A table of substitution energy and change in volume per atom for scandium-doped crystals

The substitution energy and change in volume per atom shown for these 11 scandium-doped crystals are calculated values, obtained with rVV10 in the unnamed plane-wave code.

\begin{tabular}{lrrrr}
\hline
crystal & crystal structure & defect & substitution energy (eV) & change in volume (\%) \\
\hline
SnS2 & P6\_3mc & Sc-doped, cell of 24 atoms & -2.62 & -2.0 \\
ThBaBr6 & Pmma & Sc-doped, cell of 32 atoms & 3.37 & -1.2 \\
Ge2BiSbTe5 & R3m & Sc-doped, cell of 36 atoms & -2.20 & -0.7 \\
Bi4Sb2Te9 & C2/m & Sc-doped, cell of 30 atoms & -2.54 & -0.7 \\
Zr2TiWTe8 & P-1 & Sc-doped, cell of 36 atoms & -0.45 & 0.3 \\
In2Te3 & R-3m & Sc-doped, cell of 35 atoms & -1.99 & 0.3 \\
WMoTe3S & P3m1 & Sc-doped, cell of 24 atoms & -0.37 & 1.2 \\
TiTe2 & CdI2 type & Sc-doped, cell of 27 atoms & -0.91 & 1.3 \\
TaS2 & R-3m & Sc-doped, cell of 24 atoms & -1.88 & 1.5 \\
TaMoTeSe3 & P3m1 & Sc-doped, cell of 24 atoms & -0.59 & 2.0 \\
PtSe2 & CdI2 type & Sc-doped, cell of 27 atoms & -2.23 & 3.5 \\
\hline
\end{tabular}

No other crystal in the table reaches the substitution energy of Sc-doped ThBaBr6, 3.37 eV, and none falls below that of Sc-doped SnS2, -2.62 eV. There is no obvious trend linking change in volume per atom to substitution energy among these crystals.

The defect energies are for neutral defects, with atoms exchanged with the pure elements.